## A table of crystals that contain chlorine with their band gaps

The values in the table were not taken from experiment but calculated with HSE06 in Quantum ESPRESSO: they gave the band gaps of 8 crystals that contain chlorine. The calculations started from structures that had been relaxed with PBE+D3(BJ). The mean atomic mass needed no calculation of the kind described above, since it followed from the formula alone.

| crystal | structure | band gap (eV) | mean atomic mass (u) |
|---|---|---|---|
| ScNbP2Cl2 | Pm | 0.000 | 45 |
| ZrPCl | P3m1 | 2.432 | 53 |
| TiCl4 | P2/c | 3.668 | 38 |
| ZrTiCl8 | P2 | 3.725 | 42 |
| CdCl2 | R-3m | 4.621 | 61 |
| MgCl2 | Pmma | 5.671 | 32 |
| MgCl2 | P-4m2 | 6.294 | 32 |
| MgCl2 | CdI2 type | 6.887 | 32 |

Crystals with a higher mean atomic mass mostly had a smaller band gap, though the tendency was not strict. Comparing CdCl2 with ScNbP2Cl2 gave a counterexample. The mean atomic mass of CdCl2, 61 u, was higher than that of ScNbP2Cl2, 45 u, whereas its band gap, 4.621 eV, was larger than the 0.000 eV found for ScNbP2Cl2. We split the table into the 3 crystals that contain magnesium and the others. The mean band gap was 6.284 eV for the first group and 2.889 eV for the second. Of all entries, MgCl2 (CdI2 type) had the largest band gap (6.887 eV) and ScNbP2Cl2 the smallest band gap (0.000 eV).